# Table of distance to the site's neighbours and substitution energy for point defects in crystals that contain indium

All values in the following table come from PBEsol calculations in the unnamed code and give the distance to the site's neighbours and substitution energy of 15 point defects in crystals that contain indium.

```
crystal       crystal structure                                                                defect  mean distance to neighbours (Å)  substitution energy (eV)
InN                    wurtzite                                            Hf-doped, cell of 36 atoms                            2.062                     -3.48
ScInN2                     R-3m  Zr-doped, +1.6% biaxial strain in the (0001) plane, cell of 28 atoms                            2.274                     -3.47
Sc2GaInN4                P2_1/m                                            Ti-doped, cell of 32 atoms                            2.140                     -3.05
In3P2N                     P3m1                                             S-doped, cell of 24 atoms                            2.670                     -2.32
InMo6As                    Pm-3                                            Si-doped, cell of 32 atoms                            2.715                     -2.08
Sc6In2O                   Fm-3m                                            Si-doped, cell of 36 atoms                            3.047                     -0.16
InAs                   wurtzite                                            Ga-doped, cell of 36 atoms                            2.489                     -0.12
Ti2InN                 P6_3/mmc                                            Hf-doped, cell of 32 atoms                            2.169                      0.34
In2Ag2Se3S                   C2                                            Cl-doped, cell of 32 atoms                            2.841                      0.39
AlGa4InAs2P4                 Cm                                            Se-doped, cell of 36 atoms                            2.558                      0.56
InNi3Sn2                 P6/mmm                                            Pb-doped, cell of 36 atoms                            2.652                      0.72
In4SbAs2P                  P3m1                                            Ge-doped, cell of 32 atoms                            2.596                      0.76
Ga3InAs4                    R3m                                            Si-doped, cell of 48 atoms                            2.402                      1.25
Ga5In2P7                   Imm2                                            Pb-doped, cell of 28 atoms                            2.670                      1.58
In2Ge2O7                   C2/m                                            Bi-doped, cell of 33 atoms                            2.089                      3.68
```

Knowing the substitution energy of a crystal here does not tell you much about its distance to the site's neighbours, since the two are not related in any obvious way. The distance to the site's neighbours ranges from 2.062 Å for Hf-doped InN up to 3.047 Å for Si-doped Sc6In2O.